Elastic constant C33, Young's modulus, elastic constant C13 and elastic constant C44 of crystals that contain germanium

This entry holds the elastic constant C33, Young's modulus, elastic constant C13 and elastic constant C44 of 8 crystals that contain germanium, as calculated with LDA in the unnamed plane-wave code.

```
crystal     structure  C33 (GPa)  Young's modulus (GPa)  C13 (GPa)  C44 (GPa)
Cs2GeI5Br        I4mm      23.84                  19.40         14      10.68
Mg8SiGe2Sn     I4/mmm     109.25                 101.23         27      44.23
MgGeN2            R3m     319.32                 191.46         65      55.30
TaGeC2         P6_3mc     352.27                 233.26        102      55.91
Si2Ge3C         I-4m2     180.49                 165.18         68      81.19
Mn3Ge2Pb       P6/mmm     266.27                 222.79         85      86.24
Mn3Ge2Sn       P6/mmm     283.81                 231.98         85      88.57
Ti2Pt2SiGe      P-4m2     245.47                 188.86        152      93.71
```

The highest Young's modulus in the table belongs to TaGeC2 (233.26 GPa), the lowest to Cs2GeI5Br (19.40 GPa). There is a tendency for Young's modulus and elastic constant C33 to go up together, with some exceptions. For Mn3Ge2Pb and MgGeN2 the order is different: Mn3Ge2Pb has the higher Young's modulus (222.79 GPa versus 191.46 GPa), while its elastic constant C33 (266.27 GPa) is lower than that of MgGeN2 (319.32 GPa). Whether all of these crystals can be made is not something these calculations can tell. Some exist only on paper.